### Computed data for films that contain zirconium: surface energy and mean nearest-neighbour distance

All values in the table were calculated with PET-OMat-S+D3(BJ) in UPET 0.3.1 and give the surface energy and mean nearest-neighbour distance of 8 films that contain zirconium.

```
crystal,crystal structure,film,surface energy (J/m²),mean nearest-neighbour distance (Å)
ZrPtSi(110),half-Heusler,10.8 Å,2.4,2.552
ZrHfNi2Sn2(11-20),R3m,8.7 Å,2.3,2.548
CaZrS3(010),Pnma,7.4 Å,0.9,2.516
Zr2Pt2SiGe(11-20),R3m,4.4 Å,2.2,2.508
ZrRuN2(11-20),R-3m,10.0 Å,3.2,2.130
ZrHfO4(001),P2_1,10.6 Å,2.5,2.041
ZrO2(100),P4_2/nmc,10.7 Å,1.4,2.041
ZrGeO4(001),I4_1/a,7.9 Å,1.2,1.846
```

ZrPtSi(110) has the largest mean nearest-neighbour distance in the table (2.552 Å), and ZrGeO4(001) has the smallest mean nearest-neighbour distance (1.846 Å). The mean nearest-neighbour distance and the surface energy show no clear relation in this table. CaZrS3(010) and Zr2Pt2SiGe(11-20) have nearly the same mean nearest-neighbour distance (2.516 Å and 2.508 Å) but clearly different values of surface energy (0.9 J/m² and 2.2 J/m²).